With PBE in VASP, the Poisson's ratio, effective electron mass and band gap were calculated for 7 crystals that contain sulfur, and the table collects the results.

| crystal | structure | Poisson's ratio | electron mass (mₑ) | band gap (eV) |
|---|---|---|---|---|
| FeTeS | Pmn2_1 | 0.1985 | 1.391 | 0.30 |
| Mg3SO2 | P-3m1 | 0.2437 | 0.278 | 0.49 |
| TaAgS3 | R3c | 0.3795 | 0.506 | 0.69 |
| SiTeS | I2_12_12_1 | 0.2038 | 0.551 | 1.17 |
| Si2TeS3 | C2 | 0.2056 | 0.534 | 2.18 |
| Mg3Se2S | Imm2 | 0.3399 | 0.213 | 2.64 |
| GeS2O6 | P2_1/c | 0.2200 | 0.665 | 3.00 |

On the whole, the effective electron mass falls as the Poisson's ratio rises, though not in every case. A counterexample is TaAgS3, whose Poisson's ratio of 0.3795 is higher than the 0.2437 of Mg3SO2, while its effective electron mass, 0.506 mₑ, is larger than the 0.278 mₑ found for Mg3SO2.

For the 3 crystals that contain tellurium, the Poisson's ratio averages 0.2026. The remaining crystals average 0.2958. The Poisson's ratio of TaAgS3, 0.3795, is the highest in the table, and that of FeTeS, 0.1985, is the lowest.

PBE usually gives band gaps smaller than those measured.